For 7 crystals that contain neodymium, we calculated the net spin moment per atom outside the frozen 4f shells and volume per atom with PBE, using VASP, and gathered the results in the table.

| crystal | net moment per atom, without frozen 4f (μB) | volume per atom (Å³) |
|---|---|---|
| Nd5Mg2In2Ni2 (Pbam) | 0.0 | 25.83 |
| NdGa4Co (Cmcm) | 0.0 | 17.98 |
| RbNdCoSe3 (Cmcm) | 0.0 | 30.59 |
| Nd2Mn6Rh6P7 (P-1) | 0.2 | 14.12 |
| Nd4Ho8Mn5Bi (Immm) | 0.4 | 26.09 |
| NdFe4Co5Si4 (I4/mcm) | 0.6 | 12.43 |
| Nd2Fe15Si2 (R-3m) | 1.5 | 13.53 |

A larger net spin moment per atom outside the frozen 4f shells mostly comes with a smaller volume per atom. Nd4Ho8Mn5Bi and NdGa4Co go against this trend. Nd4Ho8Mn5Bi has the larger net spin moment per atom outside the frozen 4f shells (0.4 μB against 0.0 μB), yet its volume per atom is larger, at 26.09 Å³ against 17.98 Å³.